Table of density, bulk modulus, Young's modulus and Poisson's ratio for crystals of space group I4/mmm that contain fluorine

The following table contains the density, bulk modulus, Young's modulus and Poisson's ratio of 10 crystals of space group I4/mmm that contain fluorine. These values were obtained by calculation with PET-MAD-S 1.6, run in UPET.

```
crystal     density (g/cm³)  bulk modulus (GPa)  Young's modulus (GPa)  Poisson's ratio
Cd3Br4F2              4.265                  31                     23             0.37
ZnCd2Br4F2            4.008                  32                     26             0.36
Zn3Br4F2              4.219                  39                     39             0.33
Zn2CdBr4F2            4.524                  39                     41             0.32
Bi2Cl5F               3.534                  39                     40             0.33
K2Na3F5               2.641                  40                     59             0.26
Rb2MgF4               3.985                  46                     64             0.27
K2MgF4                2.887                  54                     78             0.26
LuYCl2F4              3.537                  65                     71             0.32
Cd2PbF6               7.037                  96                     78             0.36
```

- The table showed a tendency for the Poisson's ratio to be higher in crystals where the density was higher.
- One exception was Zn2CdBr4F2, whose density of 4.524 g/cm³ was higher than the 4.008 g/cm³ of ZnCd2Br4F2, while its Poisson's ratio, 0.32, was lower than that of ZnCd2Br4F2, 0.36.
- With almost the same density (4.008 g/cm³ against 3.985 g/cm³), ZnCd2Br4F2 and Rb2MgF4 still differed markedly in Poisson's ratio (0.36 against 0.27).
- The highest density in the table was that of Cd2PbF6 (7.037 g/cm³), and the lowest was that of K2Na3F5 (2.641 g/cm³).
- For the 4 crystals in the table that contain cadmium, the density averaged 4.958 g/cm³. The remaining crystals averaged 3.467 g/cm³.